Table of formation energy and density of states near the Fermi level: crystals of space group I4mm that contain molybdenum

This table holds formation energy and density of states near the Fermi level of 17 crystals of space group I4mm that contain molybdenum. Each value is a PBEsol result from Quantum ESPRESSO 7.5.

| crystal | formation energy (eV/atom) | DOS within 0.2 eV of the Fermi level (states/eV per atom) |
|---|---|---|
| NbVMo | −0.07 | 0.954 |
| CrAlMo | −0.10 | 0.885 |
| Ti3W2MoSi3 | −0.29 | 0.812 |
| AlWMo | −0.06 | 0.763 |
| AlFeMo | −0.22 | 0.727 |
| NiMoGe | −0.01 | 0.707 |
| VMoSe5 | 0.00 | 0.671 |
| VAlMo | −0.20 | 0.652 |
| VMoS5 | −0.24 | 0.633 |
| ZrTiMoN3 | −1.38 | 0.498 |
| Ti3NbMoN5 | −1.49 | 0.465 |
| HfMoGe | −0.33 | 0.442 |
| Hf2Ti2MoN5 | −1.62 | 0.408 |
| WMoO5 | −1.90 | 0.391 |
| GaMoAs | −0.26 | 0.226 |
| W2MoSi3Ge3 | −0.28 | 0.178 |
| W2MoSi5Ge | −0.43 | 0.100 |

The table shows a tendency: a higher density of states near the Fermi level goes mostly with a higher formation energy. The tendency does not always hold. For Ti3W2MoSi3, the density of states near the Fermi level is higher than for VAlMo (0.812 states/eV per atom against 0.652 states/eV per atom), and still its formation energy is lower (−0.29 eV/atom against −0.20 eV/atom). 0.954 states/eV per atom for NbVMo is the highest density of states near the Fermi level listed. The lowest is 0.100 states/eV per atom, for W2MoSi5Ge.